### Table of band gap, formation energy, mean nearest-neighbour distance and effective electron mass for crystals that contain oxygen

For 11 crystals that contain oxygen, band gap, formation energy, mean nearest-neighbour distance and effective electron mass were computed at the PBEsol level with the unnamed code, as listed below.

```
crystal                band gap (eV)  formation energy (eV/atom)  mean nearest-neighbour distance (Å)  electron mass (mₑ)
HfSi3Ge2Sn2O16 (Pmm2)            2.1                      -2.226                                 1.84                0.30
SiGeO4 (P-6m2)                   4.1                      -2.177                                 1.64                0.52
Li2La2Si3O10 (I4/mmm)            2.8                      -2.833                                 1.84                0.69
LaLuIn2O6 (I-42m)                2.2                      -2.354                                 2.16                0.31
Cs4Ag3AuO4 (Fmm2)                1.4                      -0.809                                 2.33                0.37
YSc2InO6 (R3)                    3.9                      -3.089                                 2.10                0.53
In2Ge2O7 (C2/m)                  2.0                      -1.681                                 1.82                0.24
MgSn3O4 (P-1)                    1.0                      -1.571                                 2.09                0.46
Hf3Ge3N4O6 (Amm2)                1.0                      -1.725                                 1.95                0.32
Hf2SiGeO8 (Imm2)                 2.4                      -2.758                                 1.86                0.41
Mg2ZnCdO4 (C2/m)                 0.7                      -1.921                                 2.15                0.21
```

Where the formation energy is higher, the band gap is usually smaller. SiGeO4 and Hf2SiGeO8 go against this: SiGeO4 has the higher formation energy (-2.177 eV/atom against -2.758 eV/atom), yet its band gap is larger, 4.1 eV against 2.4 eV. Averaged over the 4 crystals that contain silicon, the band gap is 2.8 eV. The remaining entries average 1.7 eV. The band gap is largest for SiGeO4 at 4.1 eV and smallest for Mg2ZnCdO4 at 0.7 eV.